# Computed maximum atomic spin moment and gap between filled and empty levels of point defects in crystals that contain magnesium

We calculated maximum atomic spin moment and gap between filled and empty levels for 10 point defects in crystals that contain magnesium. The method was HSE06, and the program was VASP. These calculations start from structures already relaxed with PBEsol.

| crystal | crystal structure | defect | max. spin moment of an atom (μB) | gap between filled and empty levels (eV) |
|---|---|---|---|---|
| CaMg2I6 | – | I vacancy (next to 3 Mg), sheet, cell of 26 atoms | 0.05 | 1.15 |
| Mg3FeF8 | Cmmm | F vacancy (site 3 of 3), cell of 23 atoms | 3.75 | 1.66 |
| MgAl2H8 | – | Pb-doped, sheet, cell of 44 atoms | 0.15 | 0.80 |
| MgTiO3 | – | Cl-doped, sheet, cell of 30 atoms | 0.45 | 1.70 |
| Mg3P2 | P-3m1 | P interstitial, cell of 31 atoms | 0.14 | 0.00 |
| Mg2ZnO3 | Immm | N-doped, cell of 30 atoms | 0.45 | 1.37 |
| MgSe | wurtzite | Cu interstitial, cell of 37 atoms | 0.13 | 0.33 |
| SrMg2Sb2 | P-3m1 | close pair of Al dopants, cell of 30 atoms | 0.00 | 0.00 |
| Mg2Si | antifluorite | Mg-on-Si antisite, cell of 24 atoms | 0.00 | 0.00 |
| Mg6ZnO7 | C2/m | Mg vacancy (site 2 of 3), cell of 41 atoms | 0.37 | 0.00 |

As a tendency, a larger gap between filled and empty levels goes with a larger maximum atomic spin moment. The tendency does not hold for the I vacancy in CaMg2I6 and the Mg vacancy in Mg6ZnO7. The I vacancy in CaMg2I6 has a larger gap between filled and empty levels (1.15 eV vs. 0.00 eV). Its maximum atomic spin moment is nonetheless smaller (0.05 μB vs. 0.37 μB).